We calculate the band gaps of 8 crystals of space group R3m that contain sulfur with LDA in ABINIT 10.8.3 and collect the values in the table below. We take the crystal structures from an earlier relaxation with PBE+D3(BJ). The mean atomic mass does not come from the calculations. It follows from the formula.

<table>
<tr><th>crystal</th><th>band gap (eV)</th><th>mean atomic mass (u)</th></tr>
<tr><td>PtSO</td><td>1.1</td><td>81.05</td></tr>
<tr><td>WS2</td><td>0.8</td><td>82.65</td></tr>
<tr><td>MoSeS</td><td>0.6</td><td>68.99</td></tr>
<tr><td>PdSO</td><td>0.5</td><td>51.49</td></tr>
<tr><td>MoTeS</td><td>0.3</td><td>85.20</td></tr>
<tr><td>TaS2</td><td>0.0</td><td>81.69</td></tr>
<tr><td>TaTeS</td><td>0.0</td><td>113.54</td></tr>
<tr><td>NiSO</td><td>0.0</td><td>35.58</td></tr>
</table>

The band gap increases steadily along NiSO 0.0 eV, PdSO 0.5 eV, PtSO 1.1 eV, where only one element moves down its group. Sorting by the mean atomic mass leaves the band gap without any clear pattern. Nearly equal mean atomic masses, 82.65 u for WS2 and 81.69 u for TaS2, come with band gaps that differ clearly, 0.8 eV and 0.0 eV.